## The work function, density of states near the Fermi level and surface energy of films with (100) faces from calculation

The work function, density of states near the Fermi level and surface energy reported here for 10 films with (100) faces are calculated values. I obtained them with PBEsol, as implemented in VASP 6.6.1, and list them in the table.

```
crystal,crystal structure,film,work function (eV),DOS within 0.2 eV of the Fermi level (states/eV per atom),surface energy (J/m²)
OsO2(100),rutile,6.7 Å,5.39,0.6,2.1
AlBP2(100),C2/m,11.7 Å,5.31,0.2,0.8
WSiGe(100),C2/m,8.3 Å,4.52,0.5,2.2
InAu2Sb(100),Pmmn,4.4 Å,4.32,0.8,0.7
TiAl(100),P4/nmm,8.4 Å,3.94,1.0,1.6
VReSi4(100),C2/m,15.3 Å,4.50,0.4,2.7
La2Bi(100),I4/mmm,4.6 Å,2.85,2.0,0.9
SiC(100),Ama2,5.7 Å,4.63,0.3,0.2
V3B4(100),Immm,7.4 Å,4.64,0.4,4.2
Ta3Ga2(100),P4/mbm,10.3 Å,4.46,0.7,3.0
```

I find the highest density of states near the Fermi level for La2Bi(100) (2.0 states/eV per atom) and the lowest density of states near the Fermi level for AlBP2(100) (0.2 states/eV per atom). Crystals with a higher density of states near the Fermi level tend to have a smaller work function, although the trend is not strict. This does not hold for OsO2(100) and SiC(100). Although OsO2(100) has the higher density of states near the Fermi level (0.6 states/eV per atom against 0.3 states/eV per atom), its work function (5.39 eV) is larger than that of SiC(100) (4.63 eV).